Values of minimum direct gaps for crystals that contain selenium

The following 15 crystals that contain selenium are shown with minimum direct gaps. The calculations used LDA (VWN) and were run in FLEUR. The geometries come from an earlier relaxation with PBEsol. The mean atomic mass was not calculated with the other values. It is taken from the formula.

| crystal | structure | mean atomic mass (u) | minimum direct gap (eV) |
|---|---|---|---|
| K4SeS | R-3m | 44.6 | 2.05 |
| Zn4Te2SeS | P-42m | 78.5 | 0.80 |
| CsNaSe | P4/nmm | 78.3 | 1.39 |
| MgSe | zinc blende | 51.6 | 2.41 |
| In4SeS3 | Pm | 79.3 | 1.29 |
| Mg3Se2S | P3m1 | 43.8 | 2.45 |
| Ge4TeSe3 | R3m | 81.9 | 0.18 |
| ZnCd2SeS2 | Imm2 | 72.2 | 0.89 |
| Zn3Se2S | P3m1 | 64.4 | 1.22 |
| Ca2TeSe | P4mm | 71.7 | 1.33 |
| Pb4TeSe2S | C2/m | 143.3 | 0.30 |
| Pb2SeS | R-3m | 131.4 | 0.15 |
| MgCd2Se3 | P3m1 | 81.0 | 0.82 |
| MgCdSe2 | R-3m | 73.7 | 0.65 |
| MgZn2SeS2 | P3m1 | 49.7 | 1.62 |

A higher mean atomic mass goes with a smaller minimum direct gap in most cases here. Compare CsNaSe and Zn3Se2S. The mean atomic mass is higher for CsNaSe (78.3 u) than for Zn3Se2S (64.4 u). The minimum direct gap is larger for CsNaSe (1.39 eV) than for Zn3Se2S (1.22 eV). The 4 crystals that contain tellurium have a mean minimum direct gap of 0.65 eV. The rest average 1.36 eV.